The following table gives calculated net spin moment per atom and formation energy for 8 crystals of space group R-3. The calculations used PBE as implemented in SIESTA.

```
crystal,net moment per atom (μB),formation energy (eV/atom)
LiCoPO4,0.0,-1.81
La2AlNiO6,0.1,-2.75
CuSnO3,0.2,-0.98
CaCrB2O6,0.2,-2.58
CoMo6Se8,0.2,-0.36
Ca2LaIrO6,0.2,-2.43
La2CoNiSe6,0.1,-1.01
LiCuPO4,0.0,-1.71
```

CoMo6Se8 shows the highest formation energy in the table (-0.36 eV/atom), while La2AlNiO6 shows the lowest formation energy (-2.75 eV/atom). Across the table, the net spin moment per atom and the formation energy vary without a recognizable connection.

The results say nothing about whether all of these crystals can be produced, and some are purely hypothetical.